## Crystals of space group Cmmm: formation energies from calculation

Listed here are 9 crystals of space group Cmmm together with their formation energies, which were obtained from PBEsol calculations in Quantum ESPRESSO 7.5. Unlike the other columns, the mean atomic mass comes from the formula alone, not from the calculations.

\begin{tabular}{lrr}
\hline
crystal & mean atomic mass (u) & formation energy (eV/atom) \\
\hline
LaGaInPd & 107.47 & -0.7051 \\
ZrHfSe4 & 97.60 & -1.1855 \\
Cu3Ir & 95.71 & 0.1407 \\
TiNbSe4 & 76.11 & -0.8356 \\
MnCu5 & 62.11 & 0.0779 \\
HfV2Si3 & 60.77 & -0.3648 \\
Ta2NbVO8 & 52.81 & -2.6670 \\
ZrTiN & 51.03 & -1.4221 \\
Co3IrSi8 & 49.47 & -0.5465 \\
\hline
\end{tabular}

The lowest formation energy is found for Ta2NbVO8 (-2.6670 eV/atom), the highest formation energy for Cu3Ir (0.1407 eV/atom). Comparing the formation energy with the mean atomic mass across the table reveals no systematic trend.